## Results for point defects in crystals that contain fluorine: maximum atomic spin moment and gap between filled and empty levels

The table lists 11 point defects in crystals that contain fluorine with their maximum atomic spin moment and gap between filled and empty levels. We calculated these values with mBJ, using VASP. Before computing these properties, we relaxed each structure with r2SCAN.

| crystal | crystal structure | defect | max. spin moment of an atom (μB) | gap between filled and empty levels (eV) |
|---|---|---|---|---|
| CaF2 | fluorite | 25% K | 0.140 | 0.00 |
| LiHF2 | R-3m | S-doped, cell of 32 atoms | 0.769 | 0.00 |
| Cs2PtF6 | P-3m1 | 16.7% Sr | 0.211 | 0.13 |
| Cs2InAgF6 | Fm-3m | 16.7% O | 0.444 | 1.17 |
| BaIF | P4/nmm | S-doped, cell of 24 atoms | 0.535 | 1.46 |
| SrF2 | fluorite | Ag-doped, cell of 24 atoms | 0.710 | 2.04 |
| AgHF2 | R-3m | F vacancy, cell of 31 atoms | 0.052 | 2.69 |
| YScF6 | Fm-3m | Ti-doped, cell of 32 atoms | 0.919 | 2.76 |
| ZnF2 | Pbcn | 25% Cu | 0.888 | 3.22 |
| BaClF | P4/nmm | S-doped, cell of 24 atoms | 0.600 | 3.77 |
| LiF | rock salt | Li interstitial, cell of 33 atoms | 0.079 | 5.23 |

The table gives no clear link between the maximum atomic spin moment and the gap between filled and empty levels.